Table of volume per atom, minimum optical phonon frequency and maximum zone-centre phonon frequency without LO shift for crystals that contain germanium

This table summarises the volume per atom, minimum optical phonon frequency and maximum zone-centre phonon frequency without LO shift of 7 crystals that contain germanium. Each value comes from a PBEsol calculation run in GPAW 26.7.0.

| crystal | volume per atom (Å³) | min. optical phonon at Γ (cm⁻¹) | max. phonon at Γ, no LO shift (cm⁻¹) |
|---|---|---|---|
| Si3Ge (P-6m2) | 20.745 | 64.6 | 491 |
| SiGe2 (P3m1) | 21.931 | 60.6 | 402 |
| HfPtGe (half-Heusler) | 19.008 | 173.9 | 184 |
| GeC (Pnnm) | 12.222 | 128.8 | 994 |
| Si3GeC2 (Cc) | 13.273 | 134.3 | 764 |
| Pt2SiGe (P4mm) | 15.070 | 83.7 | 338 |
| ZnCd2Ge (F-43m) | 19.190 | 60.7 | 111 |

On the whole, the volume per atom tends to fall as the minimum optical phonon frequency rises. HfPtGe and GeC go against this tendency. HfPtGe has the higher minimum optical phonon frequency (173.9 cm⁻¹ against 128.8 cm⁻¹), yet its volume per atom is larger (19.008 Å³ against 12.222 Å³). SiGe2 tops the table for volume per atom with 21.931 Å³, while GeC comes last with 12.222 Å³.